Crystals that contain tungsten: densities of states near the Fermi level

What follows are the calculated densities of states near the Fermi level of 8 crystals that contain tungsten. The method was PBE, and the program was ABINIT. Before these calculations, the structures had already been relaxed with LDA. No calculation was needed for the mean atomic mass. The chemical formula fixes it.

| crystal | DOS within 0.2 eV of the Fermi level (states/eV per atom) | mean atomic mass (u) |
|---|---|---|
| HfWSi4 (F222) | 0.28 | 79.1 |
| TaWCN (R3m) | 0.32 | 97.7 |
| TiWSi4 (F222) | 0.32 | 57.3 |
| ZrTiW2Si4 (Pmm2) | 0.41 | 77.4 |
| WMo3N4 (P-3m1) | 0.43 | 66.0 |
| HfTiWN3 (P3m1) | 0.43 | 75.4 |
| ZrWSiN (R3m) | 0.61 | 79.3 |
| Ru3WN4 (P-3m1) | 0.99 | 67.9 |

Of all the crystals here, Ru3WN4 has the highest density of states near the Fermi level, at 0.99 states/eV per atom. HfWSi4 has the lowest, at 0.28 states/eV per atom. The density of states near the Fermi level and the mean atomic mass do not follow each other in any obvious way. The mean density of states near the Fermi level comes to 0.56 states/eV per atom for the 5 crystals that contain nitrogen. It comes to 0.34 states/eV per atom for all the others.